**Crystals of space group Fm-3m that contain ruthenium and their lattice parameter a, net spin moment per atom, degree of spin polarisation near the Fermi level and formation energy**

The calculations cover 7 crystals of space group Fm-3m that contain ruthenium. They were run with r2SCAN in VASP 6.6.1. The table collects the resulting lattice parameter a, net spin moment per atom, degree of spin polarisation near the Fermi level and formation energy.

```
crystal    a (Å)  net moment per atom (μB)  degree of spin polarisation (%)  formation energy (eV/atom)
ZrRuPb2O6   8.10                     0.200                            100.0                      -1.957
Ba2TiRuO6   8.00                     0.200                            100.0                      -2.766
Ba2HfRuO6   8.16                     0.200                            100.0                      -2.917
Ba2TaRuO6   8.12                     0.100                             99.8                      -2.783
Ba2RuSnO6   8.16                     0.212                             91.8                      -2.240
Cu3Ru       5.82                     0.422                             66.3                       0.296
FeRu7       7.55                     0.251                              6.6                       0.154
```

Among the crystals that contain barium, 4 in all, the mean lattice parameter a is 8.11 Å. Among the remaining ones it is 7.16 Å. Crystals with a larger lattice parameter a mostly have a lower formation energy. This is a tendency, not a strict rule. One exception is Ba2RuSnO6 against Ba2TaRuO6. Ba2RuSnO6 has the larger lattice parameter a (8.16 Å against 8.12 Å). Yet its formation energy is higher: -2.240 eV/atom against -2.783 eV/atom.